**Table of ionisation energy, minimum direct gap and electron affinity for films with (001) faces**

For 17 films with (001) faces, the table gives the ionisation energy, minimum direct gap and electron affinity as calculated with LDA in GPAW. The geometries come from an earlier relaxation with r2SCAN.

| crystal | crystal structure | film | ionisation energy (eV) | minimum direct gap (eV) | electron affinity (eV) |
|---|---|---|---|---|---|
| AgCl(001) | rock salt | 21.8 Å | 5.74 | 2.0 | 5.066 |
| TiO2(001) | Pbcn | 4.9 Å | 7.24 | 2.4 | 4.851 |
| Al4GeO8(001) | C2/m | 22.8 Å | 6.88 | 2.1 | 4.745 |
| Pb3TeSe2(001) | Immm | 19.8 Å | 4.72 | 0.2 | 4.520 |
| SiO2(001) | rutile | 12.1 Å | 6.92 | 2.6 | 4.315 |
| ZrGeO4(001) | I4_1/a | 10.5 Å | 7.81 | 3.7 | 4.172 |
| CdSb(001) | Pbca | 8.5 Å | 4.75 | 0.8 | 4.005 |
| AlAs(001) | Pa-3 | 3.5 Å | 5.81 | 2.1 | 3.968 |
| PbSe(001) | rock salt | 9.4 Å | 4.65 | 0.7 | 3.906 |
| KSbS2(001) | C2/c | 14.6 Å | 4.96 | 1.2 | 3.708 |
| Si3Sn(001) | Cmcm | 8.0 Å, H-capped | 4.80 | 1.1 | 3.707 |
| Pb2TeSe(001) | C2/m | 21.8 Å | 4.20 | 0.5 | 3.697 |
| NaHS(001) | P2_1/m | 11.6 Å | 5.46 | 3.0 | 2.498 |
| HfO2(001) | P4_2/mnm | 9.6 Å | 6.29 | 3.9 | 2.419 |
| AlN(001) | rock salt | 10.1 Å | 5.07 | 3.5 | 1.617 |
| Cs2Se(001) | Pnma | 21.4 Å | 3.09 | 1.6 | 1.557 |
| Li2SO4(001) | P2_1/c | 7.9 Å | 7.21 | 5.8 | 1.431 |

The minimum direct gap and the ionisation energy mostly rise together: crystals with a larger minimum direct gap usually show a higher ionisation energy. The tendency does not hold for AlN(001) and Al4GeO8(001). Although AlN(001) has a larger minimum direct gap (3.5 eV, compared with 2.1 eV), its ionisation energy is lower: 5.07 eV against 6.88 eV. Averaged over the 6 crystals that contain oxygen, the ionisation energy is 7.06 eV. Over the remaining crystals it is 4.84 eV. Of the crystals in the table, ZrGeO4(001) has the highest ionisation energy, 7.81 eV, and Cs2Se(001) the lowest ionisation energy, 3.09 eV.